The table lists the formation energy, mean nearest-neighbour distance, minimum direct gap and density of 8 crystals with the rock-salt structure, as calculated with PBE+D4 in CP2K.

| crystal | formation energy (eV/atom) | mean nearest-neighbour distance (Å) | minimum direct gap (eV) | density (g/cm³) |
|---|---|---|---|---|
| LiH | -0.486 | 2.00 | 3.14 | 0.83 |
| LiF | -3.005 | 2.03 | 8.89 | 2.59 |
| LiCl | -1.988 | 2.54 | 6.47 | 2.14 |
| SrO | -2.811 | 2.60 | 3.52 | 4.90 |
| AgCl | -0.534 | 2.77 | 3.01 | 5.59 |
| AgBr | -0.497 | 2.87 | 2.59 | 6.59 |
| AgI | -0.452 | 3.03 | 2.49 | 7.02 |
| RbCl | -2.079 | 3.32 | 4.89 | 2.74 |

Crystals with a larger mean nearest-neighbour distance tend to have a higher density as well. An exception is formed by RbCl and AgCl: the mean nearest-neighbour distance of RbCl (3.32 Å) is larger than that of AgCl (2.77 Å), yet its density (2.74 g/cm³) is lower than that of AgCl (5.59 g/cm³). The series AgCl 2.77 Å, AgBr 2.87 Å, AgI 3.03 Å differs only in one element, taken successively further down its group. The mean nearest-neighbour distance increases at every step.